**Table of net spin moments per atom for crystals that contain vanadium**

For 7 crystals that contain vanadium, the net spin moments per atom were calculated with revTPSS, using VASP. The table collects the results. The structures used here come from an earlier relaxation with PBE. Unlike the other columns, the mean atomic mass comes from the chemical formula, not from the calculations.

\begin{tabular}{lrrr}
\hline
crystal & structure & mean atomic mass (u) & net moment per atom (μB) \\
\hline
Zr2VPd3Si3 & Amm2 & 71 & 0.11 \\
VGaSiC & P3m1 & 40 & 0.13 \\
TiNbVN3 & Imm2 & 39 & 0.15 \\
HfTiV2O8 & Pm & 38 & 0.17 \\
VInSnC & P3m1 & 74 & 0.19 \\
V2AsPO8 & Amm2 & 28 & 0.33 \\
VCo2NiSi2 & Pmc2\_1 & 47 & 0.37 \\
\hline
\end{tabular}

VCo2NiSi2 has the largest net spin moment per atom in the table, 0.37 μB, and Zr2VPd3Si3 has the smallest, at 0.11 μB. Sorting by mean atomic mass leaves the net spin moment per atom without a recognisable pattern.